For 18 phosphorus-doped crystals, the change in volume per atom and distance to the site's neighbours given below were calculated with PBEsol in GPAW 26.7.0.

| crystal | crystal structure | defect | change in volume (%) | mean distance to neighbours (Å) |
|---|---|---|---|---|
| NaAsF6 | R-3 | P-doped, cell of 32 atoms | −0.7 | 1.6343 |
| SiC | zinc blende | P-doped, cell of 32 atoms | −0.8 | 1.8214 |
| Si5GeC4 | Cm | P-doped, cell of 30 atoms | −0.6 | 1.8348 |
| Zn2SeS | R3m | P-doped, cell of 28 atoms | −1.0 | 2.2879 |
| Si4Ge3 | Imm2 | P-doped, cell of 28 atoms | −0.7 | 2.3412 |
| LiAsSe2 | C2/m | P-doped, cell of 32 atoms | −0.5 | 2.3523 |
| InCuSe2 | I-42d | P-doped, cell of 32 atoms | −1.0 | 2.3584 |
| Si2Ge | C2/m | P-doped, cell of 24 atoms | −0.9 | 2.3643 |
| Si5Ge3 | P3m1 | P-doped, cell of 32 atoms | −0.8 | 2.3698 |
| Si10GeSn | Cm | P-doped, cell of 36 atoms | −0.5 | 2.3724 |
| SiGe | P3m1 | P-doped, cell of 36 atoms | −0.1 | 2.3882 |
| Si3Ge5 | R3m | P-doped, cell of 32 atoms | −0.1 | 2.4258 |
| Cd5Se2S3 | R3m | P-doped, cell of 30 atoms | −0.9 | 2.4778 |
| MgCdTe2 | R3m | P-doped, +0.75% biaxial strain in the (0001) plane, cell of 28 atoms | −1.3 | 2.5089 |
| CsMo3Se3 | P6_3/m | P-doped, cell of 28 atoms | −0.4 | 2.5173 |
| ZrPtSi | half-Heusler | P-doped, cell of 24 atoms | 0.0 | 2.6583 |
| Ge4SnTe3Se2 | Cm | P-doped, cell of 30 atoms | −2.2 | 2.6620 |
| Pb3SeS2 | P2/m | P-doped, cell of 24 atoms | −2.0 | 2.8755 |

At the top of the change in volume per atom scale stands P-doped ZrPtSi with 0.0 %, at the bottom P-doped Ge4SnTe3Se2 with −2.2 %. Across the table, the change in volume per atom varies without evident dependence on the distance to the site's neighbours. Crystals that contain silicon, 9 in number, average −0.5 % in change in volume per atom, while the remainder average −1.1 %.